Each row of the table is one of 6 sheets that contain tin. The minimum direct gap and ionisation energy are given for each. The calculations used LDA and were run in VASP 6.6.1. The crystal structures were relaxed beforehand, with PBE+D3(BJ).

```
crystal,form,minimum direct gap (eV),ionisation energy (eV)
SnO,5 layers,1.64,4.454
PtSnSe2S2,3 layers,0.71,5.509
GeSn2Se6,2 layers,0.44,6.008
SnSe2,2 layers,0.81,6.133
PtSnS4,3 layers,1.22,6.135
Sn3Se2S4,2 layers,1.08,6.588
```

Start with the extremes. Sn3Se2S4 has the highest ionisation energy in the table, at 6.588 eV. SnO has the lowest, at 4.454 eV. In this table, knowing the ionisation energy of a crystal tells you little about its minimum direct gap. The two are not clearly linked.